# Substitution energy, distance to the site's neighbours and density of states near the Fermi level of chromium-doped crystals

The table lists the substitution energy, distance to the site's neighbours and density of states near the Fermi level of 9 chromium-doped crystals. All values were calculated with r2SCAN+rVV10 in the unnamed plane-wave code.

\begin{tabular}{lrrrrr}
\hline
crystal & crystal structure & defect & substitution energy (eV) & mean distance to neighbours (Å) & DOS within 0.4 eV of the Fermi level (states/eV per atom) \\
\hline
Ni & fcc & Cr-doped, cell of 27 atoms & 0.31 & 2.461 & 1.18 \\
TiNb2Mo3 & P4/mmm & Cr-doped, cell of 24 atoms & 0.83 & 2.701 & 0.96 \\
RuMo & WC type & Cr-doped, cell of 36 atoms & 0.45 & 2.686 & 0.90 \\
Nb4WMo3 & P4/mmm & Cr-doped, cell of 32 atoms & 0.79 & 2.751 & 0.70 \\
V2H & C2/m & Cr-doped, cell of 36 atoms & 0.44 & 1.745 & 0.61 \\
W2C & P-31m & Cr-doped, cell of 27 atoms & 0.22 & 2.009 & 0.55 \\
MoN & WC type & Cr-doped, cell of 36 atoms & -0.55 & 2.193 & 0.52 \\
Ti2MoSi2 & P4/mbm & Cr-doped, cell of 30 atoms & 0.91 & 2.503 & 0.47 \\
Ge2Sb2Te5 & P-3m1 & Cr-doped, cell of 36 atoms & -0.64 & 2.858 & 0.18 \\
\hline
\end{tabular}

Knowing the substitution energy of a crystal here does not help predict its distance to the site's neighbours. Cr-doped Ge2Sb2Te5 has the largest distance to the site's neighbours in the table, 2.858 Å. Cr-doped V2H has the smallest distance to the site's neighbours, 1.745 Å. All defects carry no charge. Atoms are exchanged with the pure elements when computing the energies.